The volume per atom and density of crystals of space group I4/mmm that contain platinum

Below are calculated volume per atom and density for 9 crystals of space group I4/mmm that contain platinum. The calculations used SevenNet-0 and ran in SevenNet 0.13.0. One column needs no calculation. The mean atomic mass comes straight from the formula.

```
crystal  volume per atom (Å³)  density (g/cm³)  mean atomic mass (u)
TiPt8                  15.545             19.1                178.72
Pt4Ru                  15.429             19.0                176.28
PdPt2                  15.566             17.7                165.53
Pd2Pt                  15.538             14.5                135.97
Ni3Pt2                 12.951             14.5                113.25
Ni2PdPt                13.347             13.0                104.72
Fe2NiPt                12.532             12.1                 91.37
Al2NiPt                13.425              9.5                 76.93
Na2PtH4                13.271              4.4                 35.01
```

In most cases, the crystal with the higher mean atomic mass also has the larger volume per atom. Ni3Pt2 and Al2NiPt go against the trend. The mean atomic mass is 113.25 u for Ni3Pt2 and 76.93 u for Al2NiPt. But the volume per atom is 12.951 Å³ for Ni3Pt2 and 13.425 Å³ for Al2NiPt, so it is smaller for Ni3Pt2. Fe2NiPt breaks the pattern too when set beside Na2PtH4. It has the higher mean atomic mass of the two, 91.37 u against 35.01 u. Its volume per atom of 12.532 Å³ is still smaller than the 13.271 Å³ found for Na2PtH4. PdPt2 has the largest volume per atom in the table, at 15.566 Å³. Fe2NiPt has the smallest, at 12.532 Å³.